Table of outward shift of the neighbours and maximum shift of a host atom: point defects in crystals that contain silicon

PET-OMAD-S calculations in UPET 0.3.1 gave the outward shift of the neighbours and maximum shift of a host atom listed here for 15 point defects in crystals that contain silicon.

| crystal | crystal structure | defect | mean outward shift of neighbours (Å) | max. shift of a host atom (Å) |
|---|---|---|---|---|
| Pt2Si | P31m | Pt-on-Si antisite (site 2 of 2), cell of 27 atoms | 0.10 | 0.243 |
| Ti3NbSi4 | Pmmm | Si-on-Ti antisite (site 1 of 3), cell of 32 atoms | 0.02 | 0.244 |
| NbReSi4 | C2/m | Re-on-Nb antisite, cell of 36 atoms | 0.00 | 0.026 |
| Ta5Si3 | I4/mcm | Ta vacancy (11-fold site), cell of 31 atoms | -0.03 | 0.179 |
| WSi2 | I4/mmm | W vacancy, −2.4% biaxial strain in the (001) plane, cell of 26 atoms | -0.03 | 0.044 |
| NiSi | Pmmn | Ni vacancy, cell of 31 atoms | -0.04 | 0.056 |
| Hf3Si2 | P4/mbm | Hf vacancy (6-fold site), cell of 29 atoms | -0.04 | 0.092 |
| TiSi | Pnma | Ti vacancy, cell of 31 atoms | -0.10 | 0.137 |
| Pt2Si3 | P6_3/mmc | Pt vacancy, cell of 29 atoms | -0.13 | 0.626 |
| SiC | wurtzite | C-on-Si antisite, cell of 36 atoms | -0.22 | 0.219 |
| HgSiSeC | – | Si-on-Se antisite, sheet, cell of 36 atoms | -0.22 | 0.252 |
| SiO2 | C222_1 | O vacancy (site 3 of 3), cell of 35 atoms | -0.31 | 0.689 |
| Si5GeSn2 | R3m | Si vacancy (next to 4 Sn), cell of 31 atoms | -0.36 | 0.447 |
| SiGe3 | Cm | Si vacancy (site 1 of 3), cell of 35 atoms | -0.43 | 0.629 |
| Si5Sn | P2_1/m | Si vacancy (site 3 of 5), cell of 23 atoms | -0.55 | 1.927 |

In most pairs of crystals, the one with the larger outward shift of the neighbours has the smaller maximum shift of a host atom. The Pt-on-Si antisite in Pt2Si goes against this: its outward shift of the neighbours is larger than that of the Ni vacancy in NiSi (0.10 Å against -0.04 Å), yet its maximum shift of a host atom is larger (0.243 Å against 0.056 Å). A further exception concerns the Si-on-Ti antisite in Ti3NbSi4 and the Hf vacancy in Hf3Si2. Although the outward shift of the neighbours of the Si-on-Ti antisite in Ti3NbSi4 is larger (0.02 Å against -0.04 Å), its maximum shift of a host atom is larger (0.244 Å against 0.092 Å). The largest maximum shift of a host atom belongs to the Si vacancy in Si5Sn (1.927 Å), the smallest to the Re-on-Nb antisite in NbReSi4 (0.026 Å).